The table below holds the ionisation energy, mean nearest-neighbour distance, band gap and surface energy of 7 films with (001) faces that contain fluorine. All values were calculated with r2SCAN in the unnamed code.

| crystal | crystal structure | film | ionisation energy (eV) | mean nearest-neighbour distance (Å) | band gap (eV) | surface energy (J/m²) |
|---|---|---|---|---|---|---|
| Sr2NF(001) | Fd-3m | 5.3 Å | 2.3 | 2.48 | 0.9 | 0.521 |
| SrGeF6(001) | Fm-3m | 12.6 Å | 9.2 | 1.87 | 6.8 | 0.319 |
| RbF(001) | rock salt | 5.7 Å | 6.0 | 2.73 | 5.6 | 0.187 |
| LiAgF4(001) | P2_1/c | 8.1 Å | 9.2 | 1.85 | 1.5 | 0.252 |
| Li2TiF6(001) | P4_2/mnm | 9.1 Å | 8.8 | 1.88 | 5.2 | 0.307 |
| NaMgF3(001) | Pnma | 5.4 Å | 8.2 | 1.99 | 6.5 | 0.742 |
| LiCu2F5(001) | Cmcm | 14.6 Å | 7.7 | 1.87 | 0.8 | 0.388 |

At the extremes of mean nearest-neighbour distance stand RbF(001) with 2.73 Å and LiAgF4(001) with 1.85 Å. The ionisation energy and the mean nearest-neighbour distance tend to move in opposite directions across the table. A counterexample is Li2TiF6(001), whose ionisation energy of 8.8 eV is higher than the 7.7 eV of LiCu2F5(001), while its mean nearest-neighbour distance, 1.88 Å, is larger than the 1.87 Å found for LiCu2F5(001).